The table lists the minimum direct gap and elastic constant C12 of 6 crystals of space group P-3m1 that contain tin, calculated with PBEsol in VASP 6.6.1.

```
crystal    minimum direct gap (eV)  C12 (GPa)
Ba2SnS3                        1.6      29.07
Mg2SnS3                        1.4      43.18
SiSn                           0.2      46.09
BaSnP2O8                       3.7      76.41
Mg4ZnSnO6                      1.1      94.20
Ce2SnO6                        1.7     139.28
```

Across this table, the minimum direct gap gives no clear guide to the elastic constant C12.